**Computed values for crystals that contain selenium: volume per atom and density**

The table below gives the volume per atom and density of 8 crystals that contain selenium, calculated with LDA in CP2K 2026.2. The mean atomic mass requires no calculation, being determined by the formula. LDA usually gives volumes slightly smaller than measured ones, and so densities slightly too high.

| crystal | structure | mean atomic mass (u) | volume per atom (Å³) | density (g/cm³) |
|---|---|---|---|---|
| GeSe2 | P6_222 | 76.86 | 32.8 | 3.895 |
| ScSe | P-3m1 | 61.96 | 21.1 | 4.887 |
| Cd4HgSe5 | P6_3mc | 104.51 | 27.7 | 6.270 |
| Mg2SiGeSe6 | R3 | 62.32 | 21.4 | 4.846 |
| SnSeS | Pm | 76.58 | 23.1 | 5.510 |
| ZnSe | P6_3mc | 72.18 | 21.8 | 5.492 |
| Ge4SnSe5 | Cm | 80.41 | 22.5 | 5.940 |
| CdPbSe2 | R-3m | 119.39 | 24.4 | 8.111 |

- The largest volume per atom in the table belongs to GeSe2, at 32.8 Å³, and the smallest to ScSe, at 21.1 Å³.
- There is a general tendency for a larger volume per atom to be accompanied by a higher mean atomic mass.
- One departure from the tendency involves GeSe2 and CdPbSe2. Although GeSe2 has the larger volume per atom of the two, at 32.8 Å³ against 24.4 Å³, its mean atomic mass of 76.86 u is lower than the 119.39 u of CdPbSe2.